VASP calculations with r2SCAN gave the band gap on the k-point mesh and maximum atomic spin moment of the 13 crystals that contain sodium set out in the table. The geometries used here come from an earlier relaxation with PBE+U. Zero stands for any gap under 0.1 eV. The mean atomic mass is not a calculated result. It follows directly from the formula.

| crystal | structure | mean atomic mass (u) | gap on the k-point mesh (eV) | max. spin moment of an atom (μB) |
|---|---|---|---|---|
| Ba4NaV3O12 | Im-3m | 45.9 | 1.6 | 0.00 |
| Na4VHgO5 | Cmcm | 38.5 | 0.8 | 0.86 |
| NaMn6TlO12 | P2 | 37.4 | 0.1 | 3.75 |
| Na2TaCr3O8 | R-3m | 36.5 | 1.9 | 2.93 |
| Na2Zn4Ni2O7 | P4_2/mnm | 35.8 | 0.6 | 1.65 |
| NaCoAs3O9 | Cc | 32.2 | 1.1 | 2.72 |
| NaFeAsO4 | R-3 | 31.1 | 0.2 | 3.66 |
| NaTi3CoO8 | Cm | 27.2 | 1.1 | 2.92 |
| Na2CaFeF7 | Ima2 | 25.0 | 2.8 | 4.30 |
| Na2V2NiF14 | C2/m | 24.9 | 0.3 | 1.77 |
| NaNiSiO4 | P2_12_12_1 | 24.8 | 1.4 | 2.01 |
| Na3LiCr2O6 | C2/m | 23.0 | 0.1 | 2.10 |
| Na5VF9 | Pmc2_1 | 22.5 | 0.9 | 0.97 |

No obvious pattern links the mean atomic mass of these crystals to their band gap on the k-point mesh. With a mean atomic mass of 24.9 u, Na2V2NiF14 is very near NaNiSiO4 at 24.8 u. The band gap on the k-point mesh is another matter: 0.3 eV against 1.4 eV.